Crystals of space group P3m1 that contain tin: calculated formation energy, mean nearest-neighbour distance and density

For 12 crystals of space group P3m1 that contain tin, the following table gives the formation energy, mean nearest-neighbour distance and density. These values come from calculations with PET-OMat-S, carried out in UPET 0.3.1.

```
crystal       formation energy (eV/atom)  mean nearest-neighbour distance (Å)  density (g/cm³)
Au3PdSn                          -0.1483                                 2.76           13.387
Ni2Cu3Ag4Sn3                      0.0921                                 2.68            9.249
InCuSnBi                          0.0939                                 2.83            8.091
Ge2Sn3Pb                          0.1581                                 2.77            5.835
CdSnSeS                          -0.4498                                 2.86            5.819
Ge5Sn2Pb                          0.1041                                 2.58            5.720
PtSi5SnC5                         0.0204                                 1.94            5.647
CdHgSnSe3                        -0.3357                                 2.74            5.601
Ge2Sn                             0.0447                                 2.59            5.207
SiGeSn                            0.1161                                 2.54            4.568
Si5Sn3                            0.2048                                 2.49            4.032
SiSnP2                           -0.0337                                 2.35            3.083
```

The mean nearest-neighbour distance does not appear to follow the formation energy in any clear way for these crystals. Of all the crystals in the table, Si5Sn3 has the highest formation energy, at 0.2048 eV/atom, whereas CdSnSeS has the lowest formation energy, at -0.4498 eV/atom. A mean formation energy of 0.1057 eV/atom is found for the 4 crystals that contain germanium, against -0.0695 eV/atom for all the rest.